Runs with GLLB-SC in GPAW 26.7.0 give the band gaps of 11 crystals that contain iodine shown below. Structure relaxation precedes these calculations and uses r2SCAN. Mean atomic masses come from the chemical formulas, not from the calculations.

```
crystal            structure  band gap (eV)  mean atomic mass (u)
CsPbI3      cubic perovskite           2.42                144.16
Cs2SnI3Br3               R3m           1.60                111.66
Cs2NaBiI6              Fm-3m           4.02                125.92
TlI                     Cmcm           3.64                165.64
Rb2HfI6                Fm-3m           3.53                123.43
SnPbI2F2                P4mm           3.18                102.95
Ca2I3Br                 C2/m           6.38                 90.13
Hg2ICl                  I4mm           2.92                140.88
CsPbI2Br              P4/mmm           2.49                134.76
CsGeI3      cubic perovskite           0.94                117.25
CsSnI3      cubic perovskite           0.79                126.46
```

Of all entries, CsSnI3 shows the smallest band gap, 0.79 eV, and Ca2I3Br the largest band gap, 6.38 eV. The band gap and the mean atomic mass show no clear relation here. The band gap follows no single direction through the series CsGeI3 0.94 eV, CsSnI3 0.79 eV, CsPbI3 2.42 eV. Of the crystals listed, 6 contain caesium. Their mean band gap is 2.04 eV, that of the others 3.93 eV.

Calculations like these leave open whether each crystal can actually be made. Some are purely hypothetical.